The following table covers 7 crystals of space group Pmm2 that contain tellurium. The lattice parameter b, density, volume per atom and formation energy given there were calculated in Quantum ESPRESSO with rev-vdW-DF2.

| crystal | b (Å) | density (g/cm³) | volume per atom (Å³) | formation energy (eV/atom) |
|---|---|---|---|---|
| TiWMo2Te8 | 13.867 | 7.74 | 25.82 | -0.24 |
| Ta3MoTe2Se6 | 13.386 | 8.24 | 22.96 | -0.62 |
| NbW2MoTe8 | 13.940 | 8.44 | 25.86 | -0.17 |
| W3MoTe2Se6 | 13.444 | 8.68 | 21.93 | -0.44 |
| Pt3MoTe2Se6 | 12.163 | 8.90 | 21.94 | -0.10 |
| NbReW2Te8 | 14.133 | 8.92 | 25.86 | -0.12 |
| ReW2MoTe8 | 14.254 | 9.02 | 25.63 | -0.01 |

In the table, ReW2MoTe8 has the largest lattice parameter b and Pt3MoTe2Se6 the smallest lattice parameter b, with values of 14.254 Å and 12.163 Å respectively. There is a general tendency for the lattice parameter b to be larger where the volume per atom is larger. This does not hold for NbW2MoTe8 and ReW2MoTe8. The volume per atom of NbW2MoTe8 is larger, at 25.86 Å³ against 25.63 Å³, but its lattice parameter b is smaller, at 13.940 Å against 14.254 Å.